# Calculated Fermi velocity and density of states near the Fermi level for crystals of space group Cmmm

This entry records Fermi velocity and density of states near the Fermi level of 11 crystals of space group Cmmm. The values were calculated with PBEsol, using CP2K.

```
crystal	mean Fermi velocity (×10⁵ m/s)	DOS within 0.2 eV of the Fermi level (states/eV per atom)
NiCu3	5.44	0.51
NbAl3	5.25	0.52
WMo	7.77	0.54
GaMo3	5.48	0.58
NbMo	8.06	0.60
Fe2PdPt	4.40	0.66
AgIr	3.98	1.02
CoAg	3.36	1.06
TiMo	4.67	1.13
CuRu	3.63	1.28
ZrNb3	3.65	1.58
```

In density of states near the Fermi level, the table spanned 0.51 states/eV per atom (NiCu3) to 1.58 states/eV per atom (ZrNb3). A tendency showed between density of states near the Fermi level and Fermi velocity: as one rose, the other mostly fell. NbMo and NiCu3 did not fit the tendency. NbMo had the higher density of states near the Fermi level, 0.60 states/eV per atom against 0.51 states/eV per atom, and still the higher Fermi velocity, 8.06 ×10⁵ m/s against 5.44 ×10⁵ m/s. Another exception was found for GaMo3 and NbAl3. The density of states near the Fermi level of GaMo3 was higher (0.58 states/eV per atom against 0.52 states/eV per atom for NbAl3), but its Fermi velocity of 5.48 ×10⁵ m/s was higher than the 5.25 ×10⁵ m/s of NbAl3.